Listed below are the formation energy and mean nearest-neighbour distance of 7 crystals of two elements, as calculated with r2SCAN in VASP 6.6.1.

| crystal | formation energy (eV/atom) | mean nearest-neighbour distance (Å) |
|---|---|---|
| Ga4Cl7 (R-3m) | -1.06 | 2.412 |
| BaPd5 (P6/mmm) | -0.37 | 2.789 |
| Mo3Ge (Pm-3n) | -0.15 | 2.543 |
| TiMo3 (Fm-3m) | -0.11 | 2.727 |
| GeSn7 (Cm) | 0.04 | 2.754 |
| NaBi (NiAs type) | 0.06 | 3.014 |
| SiC (Iba2) | 0.42 | 1.758 |

The highest formation energy in the table belongs to SiC, at 0.42 eV/atom, and the lowest to Ga4Cl7, at -1.06 eV/atom. In this table, formation energy and mean nearest-neighbour distance show no clear relation.